## Films that contain oxygen compared by band gap and electron affinity

I run PBEsol calculations in VASP for 11 films that contain oxygen, and the table shows the resulting band gap and electron affinity.

| crystal | crystal structure | film | band gap (eV) | electron affinity (eV) |
|---|---|---|---|---|
| BaCuO2(001) | Cmcm | 8.0 Å | 0.61 | 3.08 |
| ZnO(001) | rock salt | 17.1 Å | 0.76 | 4.40 |
| BaPbO3(100) | I4/mcm | 12.0 Å | 0.21 | 5.81 |
| K2SCl2O5(010) | – | 11 Å, S at the surface | 3.45 | 2.85 |
| TaPO5(100) | P4/nmm | 9.7 Å | 2.48 | 5.09 |
| CuScO2(11-20) | – | 10 Å, Sc at the surface | 2.30 | 2.03 |
| LaY3O6(010) | Cm | 3.7 Å | 2.83 | 1.83 |
| BSbO4(100) | I-4 | 4.8 Å | 3.35 | 2.98 |
| Na2O(111) | antifluorite | 9.6 Å | 1.61 | 1.49 |
| CaMnO3(100) | Pnma | 10.6 Å | 0.35 | 5.13 |
| LiBiO3(11-20) | R-3c | 8.1 Å | 0.27 | 6.88 |

Crystals with a larger band gap mostly have a smaller electron affinity, though not without exception. BSbO4(100) and Na2O(111) go against this: BSbO4(100) has the larger band gap (3.35 eV against 1.61 eV), yet its electron affinity is larger, 2.98 eV against 1.49 eV. BaPbO3(100) has the smallest band gap, 0.21 eV, and K2SCl2O5(010) the largest, 3.45 eV.